The table lists the Poisson's ratio and elastic constant C11 of 12 crystals of two elements, calculated with PET-OMat-S in UPET.

| crystal | structure | Poisson's ratio | C11 (GPa) |
|---|---|---|---|
| NbIr3 | Cu3Au type | 0.2302 | 475 |
| NbMo | CsCl type | 0.3786 | 335 |
| IrP3 | Im-3 | 0.2371 | 330 |
| AlRh | NiAs type | 0.3213 | 231 |
| Ta3Nb2 | I4/mmm | 0.4441 | 227 |
| TiAs | NiAs type | 0.2935 | 157 |
| InRh | CsCl type | 0.3898 | 157 |
| NaNi2 | cubic Laves | 0.2545 | 144 |
| LiAu2 | CdI2 type | 0.4086 | 140 |
| ZrZn | CsCl type | 0.3362 | 127 |
| PbSb | rock salt | 0.4093 | 79 |
| Mn3S4 | Fd-3m | 0.1111 | 34 |

In this set, the Poisson's ratio is no guide to the elastic constant C11. The highest elastic constant C11 belongs to NbIr3, at 475 GPa. The lowest elastic constant C11 belongs to Mn3S4, at 34 GPa.